# Crystals that contain strontium: calculated electronic permittivity and formation energy

We calculate the electronic permittivity and formation energy of 15 crystals that contain strontium with r2SCAN+D3(BJ) in the unnamed plane-wave code, and the table below gives the results. The formula alone gives the mean atomic mass, so this column is not a calculated result.

```
crystal,structure,mean atomic mass (u),electronic relative permittivity,formation energy (eV/atom)
BaSrZrPdO6,F-43m,51.86,6.064,-2.667
Sr2ZrPdO6,Fm-3m,46.89,5.758,-2.667
SrMgTi2O6,Fm-3m,30.37,5.598,-3.138
SrTiO3,R3c,36.70,5.541,-3.509
Ba3SrNb2O9,P-3m1,55.29,4.263,-3.218
Ba2SrCaNb2O9,P-3m1,48.81,4.188,-3.146
SrPtTeO6,P312,56.25,4.067,-1.598
Ba2SrO3,Cmcm,68.38,4.056,-2.845
BaSr2O3,Cmcm,60.09,3.864,-2.893
SrBiAsO6,P312,51.95,3.820,-1.726
BaSr5O6,P-62m,55.95,3.746,-2.924
Ba2Sr2CaO5,Cm,57.00,3.724,-2.944
SrCa3Nb2O9,P-3m1,35.84,3.708,-3.065
SrO,rock salt,51.81,3.522,-3.051
SrO2,Cmcm,39.87,2.680,-2.082
```

The electronic permittivity does not follow the formation energy in any clear way in this set. A close match in formation energy (-3.138 eV/atom for SrMgTi2O6, -3.146 eV/atom for Ba2SrCaNb2O9) does not carry over to the electronic permittivity, which is 5.598 for SrMgTi2O6 and 4.188 for Ba2SrCaNb2O9.